We take 11 crystals with the spinel structure and compare their band gaps, calculated with PBE0@PBE using GPAW 26.7.0. Structure relaxation was done first, with PBE, and the values here build on those structures. Unlike the other columns, the mean atomic mass is fixed by the formula rather than calculated.

| crystal | mean atomic mass (u) | band gap (eV) |
|---|---|---|
| ZnAl2O4 | 26.2 | 6.426 |
| Na2MoO4 | 29.4 | 6.909 |
| MgAl2S4 | 29.5 | 4.174 |
| CdAl2O4 | 32.9 | 4.956 |
| ZnAl2S4 | 35.4 | 4.135 |
| ZnGa2O4 | 38.4 | 4.711 |
| Al2CdS4 | 42.1 | 4.175 |
| Ga2CdO4 | 45.1 | 3.768 |
| Al2HgS4 | 54.7 | 2.961 |
| Cd2SnO4 | 58.2 | 2.193 |
| CaBi2O4 | 74.6 | 3.426 |

- The largest band gap belongs to Na2MoO4, at 6.909 eV, and the smallest band gap to Cd2SnO4, at 2.193 eV.
- As the band gap goes up, the mean atomic mass mostly goes down.
- Compare ZnGa2O4 and MgAl2S4. The band gap of ZnGa2O4 is larger (4.711 eV against 4.174 eV), but its mean atomic mass is higher (38.4 u against 29.5 u).